Table of shear modulus, maximum zone-centre phonon frequency without LO shift and density for crystals that contain iron

The table lists the shear modulus, maximum zone-centre phonon frequency without LO shift and density of 15 crystals that contain iron, calculated with SevenNet-l3i5 in SevenNet.

```
crystal             shear modulus (GPa)  max. phonon at Γ, no LO shift (cm⁻¹)  density (g/cm³)
MnFeB8 (P2/m)                     105.9                                924.09            4.509
Fe3CoB4 (Pm)                       96.0                                627.88            7.029
MnFeCo3Ni3 (P-4m2)                 87.0                                270.98            8.744
MnFeCo6 (P4/mmm)                   76.3                                294.63            8.980
Cr6FeNi (Pm-3)                     68.2                                303.01            7.705
FeCoNi (P2/m)                      67.5                                249.51            8.465
Ta6FeNi (Pm-3)                     66.3                                226.31           14.844
Fe3CoNiPd (Amm2)                   58.3                                286.14            8.835
Sr2Fe2O5 (P4/mmm)                  55.2                                637.50            5.096
FeCo3Ge (Cmcm)                     50.3                                300.67            8.810
LaYFe2O6 (P-3m1)                   48.0                                706.23            5.247
Fe4Ni3 (Immm)                      48.0                                240.69            8.366
ScTaFeRu (P4mm)                    45.0                                253.99           10.253
RbSrFe4As4 (C2/m)                  25.0                                276.74            5.951
CsSrFe4As4 (C2/m)                  24.9                                279.50            6.179
```

The density ranges from 4.509 g/cm³ for MnFeB8 up to 14.844 g/cm³ for Ta6FeNi. In general, where the density is higher, the maximum zone-centre phonon frequency without LO shift is lower.

One exception is MnFeCo6 compared with Fe4Ni3. Its density is higher (8.980 g/cm³ against 8.366 g/cm³), while its maximum zone-centre phonon frequency without LO shift is higher (294.63 cm⁻¹ against 240.69 cm⁻¹). Crystals that contain strontium, 3 in all, average 5.742 g/cm³ in density, against 8.482 g/cm³ for the remainder.